Results for crystals of space group Pmmm that contain palladium: Fermi velocity, net spin moment per atom, density of states near the Fermi level and degree of spin polarisation near the Fermi level

This table contains Fermi velocity, net spin moment per atom, density of states near the Fermi level and degree of spin polarisation near the Fermi level of 14 crystals of space group Pmmm that contain palladium. The values come from r2SCAN calculations run in VASP. Structures used here come from an earlier relaxation with PBEsol.

```
crystal	mean Fermi velocity (×10⁵ m/s)	net moment per atom (μB)	DOS within 0.2 eV of the Fermi level (states/eV per atom)	degree of spin polarisation (%)
Fe2PdRu	3.141	1.4	1.01	11.1
CoPdPtRu	3.691	1.2	0.85	15.5
MnNiPdPt	4.740	1.3	0.58	21.1
FeCoPdPt	5.101	1.5	0.43	30.2
AlFePdRh	3.811	0.9	0.59	45.5
FePd2Pt	3.931	1.0	0.74	48.4
FeNiPdPt	4.170	1.2	0.60	58.7
FeCoPd2	4.113	1.5	0.67	61.0
FeCoAuPd	3.904	1.4	0.57	64.6
FeCo2Pd	3.209	1.7	0.85	68.2
Co3Pd	3.545	1.5	0.84	69.1
CoNiPdPt	3.523	1.0	0.94	69.8
Co2NiPd	3.370	1.2	0.83	70.0
CoNiPd2	3.198	0.9	0.98	72.8
```

- The data show a tendency for Fermi velocity to decrease as density of states near the Fermi level increases: entries with a higher density of states near the Fermi level mostly have a lower Fermi velocity.
- Compared with FeCoAuPd, FeNiPdPt has a higher density of states near the Fermi level (0.60 states/eV per atom against 0.57 states/eV per atom) but a higher Fermi velocity (4.170 ×10⁵ m/s against 3.904 ×10⁵ m/s), contrary to the tendency.
- CoPdPtRu and Co2NiPd also depart from the tendency. CoPdPtRu has the higher density of states near the Fermi level, 0.85 states/eV per atom compared with 0.83 states/eV per atom, but its Fermi velocity of 3.691 ×10⁵ m/s is higher than the 3.370 ×10⁵ m/s of Co2NiPd.
- The mean Fermi velocity is 4.193 ×10⁵ m/s among the 6 crystals that contain platinum and 3.536 ×10⁵ m/s among the rest.
- FeCoPdPt has the highest Fermi velocity, at 5.101 ×10⁵ m/s. Fe2PdRu has the lowest, at 3.141 ×10⁵ m/s.